Crystals of space group R-3m: elastic constant C12, band gap, elastic constant C13 and elastic constant C11

Listed below are 7 crystals of space group R-3m, each with its elastic constant C12, band gap, elastic constant C13 and elastic constant C11, all calculated with r2SCAN+D4 as implemented in VASP.

```
crystal,C12 (GPa),band gap (eV),C13 (GPa),C11 (GPa)
In2AsP,53,0.00,61.86,127.3
GaS,42,2.06,9.19,109.2
Bi2Se3,24,0.66,17.86,84.8
MgCl2,19,6.47,6.56,76.9
Bi2Te3,18,0.74,16.92,68.7
MgI2,14,3.90,4.77,49.5
K4SeS,13,2.60,13.73,31.3
```

MgCl2 stands at the upper end of the range, with a band gap of 6.47 eV, and In2AsP at the lower end, with 0.00 eV. The band gap and the elastic constant C13 move in opposite directions in most cases, though not in every pair of crystals. MgCl2 departs from this tendency. Its band gap is larger than that of MgI2 (6.47 eV against 3.90 eV), yet its elastic constant C13 is higher (6.56 GPa against 4.77 GPa).